We have now calculated the band gaps for 10 crystals that contain oxygen, using PBEsol in SIESTA 5.4.2, and the results are collected in the table. For the geometry, we relied on structures relaxed earlier with PBE. The mean atomic mass needs no calculation, since the formula fixes it. The PBEsol band gaps should be read as on the small side, since they are usually below measured ones.

| crystal | mean atomic mass (u) | band gap (eV) |
|---|---|---|
| La3Al2FeO9 (P4/mmm) | 45 | 0.0 |
| Hf2AlAgO6 (P4/mmm) | 59 | 0.0 |
| NbFePb2O6 (P4/mmm) | 66 | 0.0 |
| SrRu2PbO6 (Pmma) | 59 | 0.0 |
| NbSnPb2O6 (Pmm2) | 72 | 0.0 |
| WO3 (ReO3 type) | 58 | 0.4 |
| In2MoO6 (P4_2/mnm) | 47 | 0.6 |
| ZrGeO4 (P-4m2) | 38 | 0.8 |
| CaNiO2 (R-3m) | 33 | 1.1 |
| ZnGa2O4 (spinel) | 38 | 2.3 |

Splitting the table, we find a mean band gap of 0.0 eV for the 3 crystals that contain lead and 0.7 eV for the others. As a rough rule here, the larger the band gap, the lower the mean atomic mass. The trend does not hold for WO3 compared with La3Al2FeO9. With 0.4 eV against 0.0 eV, WO3 has the larger band gap, but its mean atomic mass of 58 u is higher than that of La3Al2FeO9, which is 45 u.